This table covers 12 point defects in crystals that contain oxygen. For each crystal it gives the defect formation energy, maximum shift of a host atom and outward shift of the neighbours. The values come from calculations with PBEsol, run in VASP 6.6.1.

| crystal | crystal structure | defect | defect formation energy (eV) | max. shift of a host atom (Å) | mean outward shift of neighbours (Å) |
|---|---|---|---|---|---|
| ScBiSO2 | P-6m2 | Sc vacancy, cell of 29 atoms | 9.74 | 0.49 | 0.4 |
| LuYTa2O8 | C2 | O vacancy (site 4 of 4), cell of 23 atoms | 6.47 | 0.24 | −0.1 |
| Li4TaAlO6 | Amm2 | Li vacancy (5-fold site), cell of 35 atoms | 4.63 | 0.18 | 0.1 |
| Li4SO3 | P3m1 | O vacancy (site 1 of 3), cell of 31 atoms | 1.04 | 0.25 | −0.2 |
| ZrHfO4 | P2_1/m | Zr vacancy, cell of 23 atoms | 16.80 | 0.48 | 0.2 |
| SiGe2SnO8 | P2 | Si-on-Ge antisite (site 1 of 2), cell of 24 atoms | −2.81 | 0.09 | −0.1 |
| WMoO6 | P4cc | Mo-on-W antisite, cell of 32 atoms | 0.81 | 0.02 | 0.0 |
| MgTaNbO6 | P-42_1m | Nb-on-Ta antisite, cell of 36 atoms | 0.61 | 0.01 | 0.0 |
| LiTa2AgO6 | R3 | Ag vacancy, cell of 39 atoms | 0.38 | 0.14 | 0.0 |
| ScGaCu2O4 | P-3m1 | Ga vacancy, cell of 31 atoms | 6.66 | 0.22 | 0.2 |
| MgZn4O5 | R3m | O vacancy (site 4 of 5), cell of 29 atoms | 5.41 | 0.27 | −0.1 |
| Sr2TiMnO6 | Fm-3m | Ti-on-Sr antisite, cell of 40 atoms | 2.12 | 0.43 | −0.1 |

The highest defect formation energy belongs to the Zr vacancy in ZrHfO4. The lowest defect formation energy belongs to the Si-on-Ge antisite in SiGe2SnO8. As a rule, a larger maximum shift of a host atom goes with a higher defect formation energy in this table. The Ti-on-Sr antisite in Sr2TiMnO6 and the Ga vacancy in ScGaCu2O4 form an exception. The Ti-on-Sr antisite in Sr2TiMnO6 has the larger maximum shift of a host atom of the two, with 0.43 Å against 0.22 Å. Its defect formation energy, however, is lower, with 2.12 eV against 6.66 eV. The defects are neutral. Their energies are for atoms exchanged with the pure elements.